# Formation energy and lattice parameter a across crystals of space group P3m1 that contain phosphorus

For this table we took 9 crystals of space group P3m1 that contain phosphorus and ran PET-MAD-S 1.6 calculations in UPET to get their formation energy and lattice parameter a.

```
crystal      formation energy (eV/atom)  a (Å)
Li3LaSbP                          -1.05   4.44
Ca2PCl                            -1.89   4.26
GaIn2As2P                         -0.37   4.16
Ga8Sb3As2P3                       -0.32   4.06
K2Ge2SbP                          -0.34   3.98
AlGa3As2P2                        -0.52   3.92
Al3AsP2                           -0.69   3.92
Al2SbP3                           -0.28   3.85
InBP2                              0.06   3.64
```

For lattice parameter a, the range ran from 3.64 Å for InBP2 up to 4.44 Å for Li3LaSbP. Crystals whose lattice parameter a was larger usually had a formation energy that was lower, with some exceptions. Ga8Sb3As2P3 and AlGa3As2P2 were among the cases that broke the trend. With 4.06 Å, Ga8Sb3As2P3 had a lattice parameter a that was larger than the 3.92 Å of AlGa3As2P2, and still its formation energy of -0.32 eV/atom was higher than the -0.52 eV/atom of AlGa3As2P2.

Calculations of this sort did not show which of these crystals can be made, and some of them have only ever existed on paper.